**Films that contain gallium: minimum direct gap, ionisation energy and electron affinity**

The following 15 films that contain gallium are listed with their minimum direct gap, ionisation energy and electron affinity, as calculated with LDA in the program CP2K 2026.2. The calculations start from structures that had already been relaxed with PBEsol.

| crystal | crystal structure | film | minimum direct gap (eV) | ionisation energy (eV) | electron affinity (eV) |
|---|---|---|---|---|---|
| GaSb(10-10) | wurtzite | 14.9 Å | 0.518 | 4.56 | 4.20 |
| VGaC2(11-20) | P6_3mc | 8.2 Å | 0.441 | 4.75 | 4.39 |
| Al2Ga3Sb4As(010) | Cm | 8.6 Å | 0.928 | 4.88 | 4.18 |
| GaAs(10-10) | wurtzite | 13.9 Å | 0.704 | 4.92 | 4.21 |
| Ga2InSbAs2(11-20) | P3m1 | 6.3 Å | 0.452 | 4.92 | 4.76 |
| GaInSb2(11-20) | R3m | 4.5 Å | 1.289 | 4.98 | 3.99 |
| AlGaInAs3(010) | Imm2 | 6.2 Å | 0.750 | 5.08 | 4.88 |
| GaCuSeS(010) | Cc | 15.4 Å | 0.820 | 5.25 | 4.43 |
| Al4GaP5(100) | Imm2 | 5.8 Å | 0.527 | 5.66 | 5.36 |
| AlGa2N3(10-10) | – | 8 Å, Al at the surface | 1.906 | 5.71 | 3.88 |
| GaInO3(0001) | R-3 | 4.7 Å | 1.346 | 5.74 | 4.45 |
| GaInN2(11-20) | P3m1 | 6.7 Å | 0.938 | 5.87 | 4.96 |
| Ga3AlN4(010) | Cm | 7.9 Å | 1.935 | 6.10 | 4.16 |
| Ga2S3(010) | Cc | 9.6 Å | 1.721 | 6.15 | 4.43 |
| AlGa3O6(100) | – | 12 Å, Al at the surface | 2.430 | 7.09 | 4.66 |

- Crystals with a higher ionisation energy tend to have a larger minimum direct gap as well.
- One counterexample is Al4GaP5(100), whose ionisation energy of 5.66 eV is higher than that of Al2Ga3Sb4As(010) (4.88 eV), although its minimum direct gap, 0.527 eV, is smaller than the 0.928 eV of Al2Ga3Sb4As(010).
- Although their ionisation energy is almost identical, at 5.66 eV for Al4GaP5(100) and 5.74 eV for GaInO3(0001), the two differ clearly in minimum direct gap, with 0.527 eV and 1.346 eV.